Here we collect calculated values of the band gap, electron affinity and ionisation energy for 11 films with (001) faces. Every value comes from PBE0@PBE calculations run in GPAW. Structural relaxation was carried out earlier with PBEsol and not repeated for these calculations.

| crystal | crystal structure | film | band gap (eV) | electron affinity (eV) | ionisation energy (eV) |
|---|---|---|---|---|---|
| GeO2(001) | P4_12_12 | 7.2 Å | 4.8 | 5.0 | 9.88 |
| SrF2(001) | Pnma | 14.8 Å | 8.8 | 0.6 | 9.39 |
| ZrO2(001) | Pnma | 9.7 Å | 6.1 | 2.9 | 9.06 |
| YNbO4(001) | P2/c | 5.3 Å | 6.8 | 2.0 | 8.84 |
| MgWO4(001) | P2/c | 9.9 Å | 5.7 | 3.0 | 8.78 |
| TaAlO4(001) | C2/m | 12.3 Å | 6.5 | 2.0 | 8.52 |
| WPbO4(001) | I4_1/a | 9.0 Å | 5.1 | 3.1 | 8.14 |
| RbCl(001) | rock salt | 19.6 Å | 6.8 | 0.6 | 7.46 |
| SnF2(001) | P4_12_12 | 8.2 Å | 5.3 | 1.5 | 6.78 |
| AlN(001) | rock salt | 10.1 Å | 5.1 | 0.9 | 6.00 |
| SiGe(001) | C2/m | 13.4 Å, H-capped | 2.3 | 3.1 | 5.40 |

- Of the crystals listed, SrF2(001) has the largest band gap (8.8 eV) and SiGe(001) the smallest (2.3 eV).
- There is a tendency, rather than a strict rule, for a larger band gap to accompany a smaller electron affinity.
- Compare ZrO2(001) with AlN(001). The band gap is 6.1 eV for ZrO2(001) and 5.1 eV for AlN(001), so ZrO2(001) has the larger band gap, but its electron affinity is larger: 2.9 eV against 0.9 eV.